**Fermi velocity and mean nearest-neighbour distance of crystals of the CsCl type: calculated values**

The following table presents the Fermi velocity and mean nearest-neighbour distance of 7 crystals of the CsCl type, as calculated with rev-vdW-DF2 using VASP.

| crystal | mean Fermi velocity (×10⁵ m/s) | mean nearest-neighbour distance (Å) |
|---|---|---|
| BiI | 7.5 | 3.48 |
| TiMo | 4.2 | 2.72 |
| LaZn | 4.2 | 3.23 |
| LaAl | 4.4 | 3.28 |
| FePt | 3.0 | 2.63 |
| FePd | 2.7 | 2.62 |
| FeNi | 2.4 | 2.45 |

The table shows a tendency for the Fermi velocity to increase along with the mean nearest-neighbour distance, such that crystals with a larger mean nearest-neighbour distance mostly have a higher Fermi velocity. The mean nearest-neighbour distance ranges from 2.45 Å for FeNi to 3.48 Å for BiI. Descending one group of the periodic table in a single element gives the series FeNi 2.45 Å, FePd 2.62 Å, FePt 2.63 Å, along which the mean nearest-neighbour distance increases throughout.